I calculated the formation energies of 8 crystals that contain lead with PBEsol, using GPAW, and collected the results in the table below. The column with the mean atomic mass comes from the formulas, not from the calculations.

```json
[
  {"crystal": "Nb3Pb", "structure": "Cu3Au type", "formation energy (eV/atom)": 0.13, "mean atomic mass (u)": 121},
  {"crystal": "V3Mn3SnPb", "structure": "P3m1", "formation energy (eV/atom)": 0.11, "mean atomic mass (u)": 80},
  {"crystal": "ZnPbTe2", "structure": "P-4m2", "formation energy (eV/atom)": -0.18, "mean atomic mass (u)": 132},
  {"crystal": "SnPbSeS", "structure": "I-4m2", "formation energy (eV/atom)": -0.48, "mean atomic mass (u)": 109},
  {"crystal": "Zn3PbSe2S2", "structure": "Cmm2", "formation energy (eV/atom)": -0.55, "mean atomic mass (u)": 78},
  {"crystal": "Ti2PbCN2", "structure": "P3m1", "formation energy (eV/atom)": -0.61, "mean atomic mass (u)": 57},
  {"crystal": "WPb2TeO8", "structure": "I-4", "formation energy (eV/atom)": -1.50, "mean atomic mass (u)": 71},
  {"crystal": "Ca2TiPbO6", "structure": "P4/mmm", "formation energy (eV/atom)": -2.31, "mean atomic mass (u)": 43}
]
```

Crystals with a higher mean atomic mass mostly have a higher formation energy as well. Against this tendency, the formation energy of ZnPbTe2 (-0.18 eV/atom) is lower than that of Nb3Pb (0.13 eV/atom), although ZnPbTe2 has a higher mean atomic mass (132 u against 121 u).

Calculations of this kind do not show whether all of these crystals can be made, and some of them exist only on paper.